Calculations with HSE06 in the unnamed code gave band gaps for 12 crystals of four elements. The table collects the results. The crystal structures had been relaxed beforehand with r2SCAN. No calculation enters the mean atomic mass. It is fixed by the composition.

```
crystal	structure	band gap (eV)	mean atomic mass (u)
TaNbV2O10	Pm	3.182	38.27
Sr2TaAlO6	Fm-3m	5.229	47.92
SnPb2TeSe2	Immm	0.174	136.44
Zn2GeSnAs4	I-4	0.877	77.72
AlGa3InN5	R3m	1.940	42.10
Na2BeSnS4	I-4	3.446	37.74
SrCaHf2O6	P4/mmm	5.342	58.07
Ba3Cu4PbTe8	I4mm	0.000	118.39
Ga3InAs2N2	P3m1	0.000	62.73
Ba2CaTi3O9	P-3m1	3.258	40.16
KLiNb2O6	R3m	3.398	32.78
Na3Y2ScO6	C2/m	6.051	32.31
```

Crystals that contain oxygen number 6. Their band gap averages 4.410 eV. The rest average 1.073 eV. Where the band gap is larger, the mean atomic mass is usually lower. The tendency fails for SrCaHf2O6 and TaNbV2O10. The band gap is 5.342 eV for SrCaHf2O6 and 3.182 eV for TaNbV2O10. The mean atomic mass is 58.07 u for SrCaHf2O6 and 38.27 u for TaNbV2O10, so that of SrCaHf2O6 is higher.